Sheets that contain bismuth: effective electron mass and minimum direct gap

The table below lists the effective electron mass and minimum direct gap of 6 sheets that contain bismuth. I calculated all values with PBE in GPAW. I used crystal structures that had already been relaxed with PBEsol.

```json
[
  {"crystal": "AgBiCl4", "electron mass (mₑ)": 0.553, "minimum direct gap (eV)": 1.52},
  {"crystal": "Bi2Sb2Te5Se", "electron mass (mₑ)": 0.098, "minimum direct gap (eV)": 1.06},
  {"crystal": "Bi2Te2S", "electron mass (mₑ)": 0.118, "minimum direct gap (eV)": 1.35},
  {"crystal": "Sc2Bi2Te5Se", "electron mass (mₑ)": 0.180, "minimum direct gap (eV)": 1.12},
  {"crystal": "NaBiCl4", "electron mass (mₑ)": 0.599, "minimum direct gap (eV)": 3.05},
  {"crystal": "LiBiCl4", "electron mass (mₑ)": 0.535, "minimum direct gap (eV)": 3.15}
]
```

- Crystals with a larger effective electron mass mostly turn out to have a larger minimum direct gap as well.
- The tendency does not hold for AgBiCl4 compared with LiBiCl4. Although the effective electron mass of AgBiCl4 is larger (0.553 mₑ against 0.535 mₑ), its minimum direct gap, 1.52 eV, is smaller than the 3.15 eV of LiBiCl4.
- If I sort the table by effective electron mass, NaBiCl4 comes out on top at 0.599 mₑ and Bi2Sb2Te5Se at the bottom at 0.098 mₑ.
- If I separate the 3 crystals that contain tellurium from the others, their mean effective electron mass comes to 0.132 mₑ, compared with 0.562 mₑ.